## Table of mean nearest-neighbour distance and minimum optical phonon frequency for crystals that contain chlorine

Below are the mean nearest-neighbour distance and minimum optical phonon frequency of 13 crystals that contain chlorine. They were calculated with MACE-MPA-0. The program was MACE 0.3.16. The mean atomic mass is fixed by the composition. It was not calculated.

```
crystal     structure  mean nearest-neighbour distance (Å)  min. optical phonon at Γ (cm⁻¹)  mean atomic mass (u)
K3I2Cl          P-3m1                               3.4123                             39.8                    68
Hg2SbCl           R3m                               2.7973                            -36.0                   140
BaMgBiCl       P4/nmm                               2.7674                            -25.6                   102
InTl2AgCl6      P-3m1                               2.7159                            -47.1                    84
TiCl2        fluorite                               2.6854                             82.3                    40
KSe3Cl            R3m                               2.6592                            -37.4                    62
Li3BrCl2        P-6m2                               2.6463                             15.1                    29
Li6CdCl8        Fm-3m                               2.6163                             72.0                    29
Bi4P3Cl3           Cm                               2.6123                             15.5                   104
LiGaPtCl6       P-31c                               2.4571                           -119.6                    54
LiGaNiCl6       P-31c                               2.4246                             71.0                    39
ZnSiCl6           R-3                               2.2845                             38.5                    38
Li6BrClO2      P4/mmm                               2.1334                            100.2                    19
```

The table shows a tendency. The mean nearest-neighbour distance mostly grows with the mean atomic mass. Compare Bi4P3Cl3 with TiCl2. The mean atomic mass is higher for Bi4P3Cl3 (104 u against 40 u). The mean nearest-neighbour distance is smaller for Bi4P3Cl3 (2.6123 Å against 2.6854 Å). This runs against the tendency. The tendency also fails for LiGaPtCl6 and Li3BrCl2. Here LiGaPtCl6 has a higher mean atomic mass (54 u versus 29 u). Its mean nearest-neighbour distance, however, is smaller (2.4571 Å versus 2.6463 Å). Among these crystals, the mean nearest-neighbour distance is largest for K3I2Cl (3.4123 Å). It is smallest for Li6BrClO2 (2.1334 Å).

By convention, the table reports an imaginary phonon frequency as a negative value. When such a value appears, the structure is not stable in this form.